### Calculated values of defect formation energy, maximum gap near the Fermi level and maximum shift of a host atom for point defects in crystals that contain tin

The defect formation energy, maximum gap near the Fermi level and maximum shift of a host atom shown in the table for 8 point defects in crystals that contain tin are not measured but computed, using PBEsol as implemented in GPAW 26.7.0.

| crystal | crystal structure | defect | defect formation energy (eV) | max. gap near the Fermi level (eV) | max. shift of a host atom (Å) |
|---|---|---|---|---|---|
| GeSnO4 | Cmmm | Sn vacancy, cell of 23 atoms | 11.258 | 0.88 | 0.15 |
| W2SnSe2S4 | – | W vacancy (next to 3 S and 3 Se), sheet, cell of 26 atoms | 4.605 | 0.37 | 0.68 |
| Si4SnC5 | I-4m2 | Si-on-C antisite (site 2 of 3), cell of 50 atoms | 3.091 | 0.85 | 0.27 |
| SnSeS | R3m | Se-on-Sn antisite (site 2 of 2), cell of 24 atoms | 1.723 | 0.44 | 0.06 |
| Si5SnC6 | Pm | C vacancy (site 5 of 6), cell of 23 atoms | 1.304 | 0.84 | 0.18 |
| SiGe3Sn2N8 | Pm | H interstitial, cell of 29 atoms | 0.884 | 1.11 | 0.70 |
| CdHgSnS4 | I-4 | Sn-on-Hg antisite, cell of 35 atoms | 0.412 | 0.56 | 0.19 |
| Ge3SnO8 | Cmmm | Sn-on-Ge antisite (site 1 of 2), cell of 24 atoms | 0.333 | 1.45 | 0.12 |

Knowing the defect formation energy of a crystal in this table tells us little about its maximum shift of a host atom, since the two are not related in any evident way. All defects are taken to be neutral, and the energies are given for atoms exchanged with the pure elements.